PBEsol calculations performed in the unnamed code provide the maximum atomic spin moment and degree of spin polarisation near the Fermi level of the 9 crystals of space group P4/mmm collected here.

```
crystal    max. spin moment of an atom (μB)  degree of spin polarisation (%)
MnFeCo6                               2.418                               14
SrTi3O6                               1.416                               75
MnFe2Co                               2.309                               10
CoCu4Ru                               1.352                               70
ZnFeO2                                3.395                               95
MnFePt6                               3.745                                8
Ca2TiCrO6                             1.469                               94
VPb2BiO6                              0.699                               68
Ca2TiMnO6                             2.252                              100
```

Neither a rising nor a falling trend of the maximum atomic spin moment with the degree of spin polarisation near the Fermi level can be identified in these data. The mean maximum atomic spin moment is 2.967 μB for the 4 crystals that contain iron and 1.438 μB for all other crystals in the table.

Not all of these crystals are necessarily makeable, and calculations of this kind do not decide the matter. Some exist only on paper.